Point defects in crystals that contain titanium compared by gap between filled and empty levels and maximum atomic spin moment

Each of the 8 point defects in crystals that contain titanium in the table has its gap between filled and empty levels and maximum atomic spin moment listed, as calculated with optB88-vdW in SIESTA 5.4.2. These calculations start from structures that had already been relaxed with r2SCAN.

```
crystal        crystal structure                       defect  gap between filled and empty levels (eV)  max. spin moment of an atom (μB)
Y2Ti2O7                    Fd-3m    P-doped, cell of 44 atoms                                      0.64                               0.6
TiVO3                        R3c  O vacancy, cell of 39 atoms                                      0.29                               2.2
Ba4Zr2HfTiO12               I4mm                      8.33% N                                      0.25                               0.8
SrTiO3                    I4/mcm   Ba-doped, cell of 40 atoms                                      0.04                               0.3
BaTiB2O6                     R-3   Sb-doped, cell of 40 atoms                                      0.03                               0.3
ZrTiPb2O6                   Pmm2                      8.33% F                                      0.00                               0.7
TiO2                    P4_2/mnm   Rh-doped, cell of 48 atoms                                      0.00                               0.5
TiNiO3                       R-3   Nb-doped, cell of 40 atoms                                      0.00                               1.5
```

The maximum atomic spin moments do not follow the gaps between filled and empty levels in any recognisable pattern.